This table gives the gap between filled and empty levels, outward shift of the neighbours and maximum shift of a host atom of 6 point defects in crystals that contain tellurium. All values were calculated with r2SCAN+D3(BJ) using the unnamed code.

| crystal | crystal structure | defect | gap between filled and empty levels (eV) | mean outward shift of neighbours (Å) | max. shift of a host atom (Å) |
|---|---|---|---|---|---|
| Mg2Zn3TeSe4 | R3m | Mg vacancy (next to 1 Se and 3 Te), cell of 39 atoms | 0.00 | -0.3 | 0.3 |
| BiSb5Te9 | Cm | Bi-on-Sb antisite (site 4 of 5), cell of 30 atoms | 0.37 | 0.1 | 0.1 |
| MgZn4Te5 | R3m | Zn vacancy (site 1 of 4), cell of 29 atoms | 0.00 | -0.1 | 0.2 |
| W2Mo2TeS7 | P3m1 | Mo-on-W antisite (next to 6 S), cell of 36 atoms | 0.05 | 0.0 | 0.0 |
| Mo4TeSe4S3 | Pm | Te-on-Se antisite (site 1 of 4), cell of 24 atoms | 0.70 | 0.0 | 0.1 |
| Bi3SbTe6 | R3m | Bi vacancy (site 1 of 3), cell of 29 atoms | 0.00 | 0.0 | 0.6 |

As a rule, though with some exceptions, I find a smaller maximum shift of a host atom for crystals whose gap between filled and empty levels is larger. This does not hold for the Te-on-Se antisite in Mo4TeSe4S3 and the Mo-on-W antisite in W2Mo2TeS7. Although the gap between filled and empty levels of the Te-on-Se antisite in Mo4TeSe4S3 is larger (0.70 eV compared with 0.05 eV), its maximum shift of a host atom of 0.1 Å is larger than the 0.0 Å of the Mo-on-W antisite in W2Mo2TeS7.